This entry records the minimum direct gaps of 14 crystals that contain hafnium. The values came from SCAN calculations run in VASP. The calculations started from structures already relaxed with r2SCAN. Mean atomic masses were taken from the formulas, not from the calculations.

```
crystal,mean atomic mass (u),minimum direct gap (eV)
SrHf2PbO6 (P4/mmm),75,3.55
Sr2HfTiO6 (Pmm2),50,3.07
LaHfNO2 (Imma),73,2.61
HfTi2Pb3O9 (Pmm2),69,2.62
ZrHfPb2O6 (Fm-3m),78,2.68
Mg2ZrHfO6 (Fm-3m),41,1.37
HfO2 (C2/m),70,5.72
Hf3Si6Ge3N16 (P1),41,3.36
ZrHfS4 (I-4m2),66,1.27
Mg4HfSnO8 (P2/m),37,4.24
Hf3SnO8 (Cmmm),65,2.64
ZrHfO4 (P2_1/c),56,4.18
BaHfSi3O9 (P-6c2),39,5.45
HfTiO4 (Pmmm),48,2.28
```

The mean atomic mass and the minimum direct gap did not follow each other in any clear way here. For the 4 crystals that contain zirconium, the mean minimum direct gap came to 2.38 eV. For the remaining crystals it came to 3.55 eV.